**Crystals of space group P2/m: maximum zone-centre phonon frequency without LO shift, mean nearest-neighbour distance, density and minimum optical phonon frequency**

Using EAM in LAMMPS, the maximum zone-centre phonon frequency without LO shift, mean nearest-neighbour distance, density and minimum optical phonon frequency were calculated for 13 crystals of space group P2/m, and these values make up the table below.

| crystal | max. phonon at Γ, no LO shift (cm⁻¹) | mean nearest-neighbour distance (Å) | density (g/cm³) | min. optical phonon at Γ (cm⁻¹) |
|---|---|---|---|---|
| Al5Ag | 283.51 | 2.86 | 4.036 | 80 |
| AlCu2Ag | 300.28 | 2.73 | 7.405 | 71 |
| Fe7Co5Ni2 | 305.82 | 2.46 | 8.343 | 81 |
| TiMo7 | 307.90 | 2.72 | 9.437 | 110 |
| CoAg | 245.97 | 2.67 | 9.689 | 33 |
| Fe4Ni5Pt | 302.43 | 2.49 | 10.441 | 63 |
| WMo7 | 287.38 | 2.73 | 11.318 | 104 |
| ZrW2Mo | 265.63 | 2.75 | 13.546 | 106 |
| TaWMo2 | 255.29 | 2.73 | 14.243 | 108 |
| CoNiPt2 | 253.70 | 2.60 | 16.486 | 72 |
| FeNi2Pt3 | 242.54 | 2.59 | 16.567 | 51 |
| Ta5W3 | 192.68 | 2.77 | 17.665 | 88 |
| ReW3 | 235.14 | 2.68 | 20.275 | 117 |

- In most cases, the crystals with a higher maximum zone-centre phonon frequency without LO shift are the ones whose density is lower, so the two properties tend to change in opposite directions.
- TiMo7 does not follow this trend, however: its maximum zone-centre phonon frequency without LO shift is higher than that of Al5Ag (307.90 cm⁻¹ against 283.51 cm⁻¹), yet its density, 9.437 g/cm³, is higher than the 4.036 g/cm³ of Al5Ag.
- Of all the crystals in the table, TiMo7 has the highest maximum zone-centre phonon frequency without LO shift at 307.90 cm⁻¹, while Ta5W3 has the lowest maximum zone-centre phonon frequency without LO shift at 192.68 cm⁻¹.
- If the table is split into the 5 crystals that contain tungsten and the others, the mean maximum zone-centre phonon frequency without LO shift is 247.22 cm⁻¹ for the first group and 280.27 cm⁻¹ for the second.
- CoAg and FeNi2Pt3 have nearly the same maximum zone-centre phonon frequency without LO shift (245.97 cm⁻¹ and 242.54 cm⁻¹), but their density differs clearly, being 9.689 g/cm³ for CoAg and 16.567 g/cm³ for FeNi2Pt3.